Below you find the change in volume per atom, distance to the site's neighbours and substitution energy of 8 point defects in crystals that contain aluminium. None of these values were measured. They were calculated with PBE in the unnamed code.

| crystal | crystal structure | defect | change in volume (%) | mean distance to neighbours (Å) | substitution energy (eV) |
|---|---|---|---|---|---|
| LuScAl2O6 | P-3m1 | Cl-doped, cell of 30 atoms | 4.4 | 2.2100 | 5.60 |
| Al3GaIn2N6 | P3m1 | S-doped, cell of 36 atoms | 3.9 | 2.3264 | 1.53 |
| AlN | zinc blende | Se-doped, cell of 54 atoms | 3.1 | 2.2879 | 4.87 |
| Al4GaP5 | Imm2 | Ge-doped, cell of 30 atoms | 0.4 | 2.4336 | 2.06 |
| Al5Mo | R-3c | Zn-doped, cell of 36 atoms | 0.0 | 2.8013 | 0.18 |
| Al4In4Sb3AsP4 | R3m | Cd-doped, cell of 32 atoms | −0.2 | 2.6325 | 0.68 |
| LiAl | Fd-3m | Cu-doped, cell of 32 atoms | −0.7 | 2.6867 | 0.37 |
| Al2Ga2InSb5 | R3m | Ge-doped, cell of 40 atoms | −1.2 | 2.5243 | 0.65 |

Now compare the change in volume per atom with the distance to the site's neighbours. Crystals with a larger change in volume per atom mostly have a smaller distance to the site's neighbours. This is a tendency, not a strict rule. Be careful with this trend. For Zn-doped Al5Mo, the change in volume per atom is 0.0 % and the distance to the site's neighbours is 2.8013 Å. For Ge-doped Al2Ga2InSb5, the change in volume per atom is −1.2 % and the distance to the site's neighbours is 2.5243 Å. Here the larger change in volume per atom comes with a distance to the site's neighbours that is larger. Let us start with the change in volume per atom. Cl-doped LuScAl2O6 has the largest change in volume per atom in the table, at 4.4 %. Ge-doped Al2Ga2InSb5 has the smallest, at −1.2 %. The defect energies are for atoms exchanged with the pure elements. All of the defects are neutral.